The table below lists the Poisson's ratio, formation energy and elastic constant C33 of 9 crystals that contain selenium, calculated with LDA in CP2K.

| crystal | structure | Poisson's ratio | formation energy (eV/atom) | C33 (GPa) |
|---|---|---|---|---|
| Cd2TeSe | P3m1 | 0.36 | −0.4286 | 82 |
| Pb6SeS5 | P-3m1 | 0.26 | −0.5984 | 92 |
| ZnPbSe2 | R-3m | 0.33 | −0.4330 | 110 |
| ZrSeS | P-3m1 | 0.22 | −1.5767 | 49 |
| GeSn2Se6 | P-31m | 0.27 | −0.2485 | 31 |
| Hg5Se2S3 | R3m | 0.39 | −0.2370 | 96 |
| KInSe2 | I4/mcm | 0.26 | −0.9201 | 85 |
| Cd2Sn2TeSe3 | P4/mmm | 0.29 | −0.3568 | 135 |
| Al2Ge2Se5 | P-3m1 | 0.29 | −0.5352 | 51 |

The lowest formation energy is obtained for ZrSeS (−1.5767 eV/atom) and the highest formation energy for Hg5Se2S3 (−0.2370 eV/atom). Where a crystal has a higher Poisson's ratio than another, its formation energy is in most cases higher as well. Exceptions exist, such as ZnPbSe2 compared with GeSn2Se6. The Poisson's ratio of ZnPbSe2 (0.33) is higher than that of GeSn2Se6 (0.27), but its formation energy (−0.4330 eV/atom) is lower than −0.2485 eV/atom.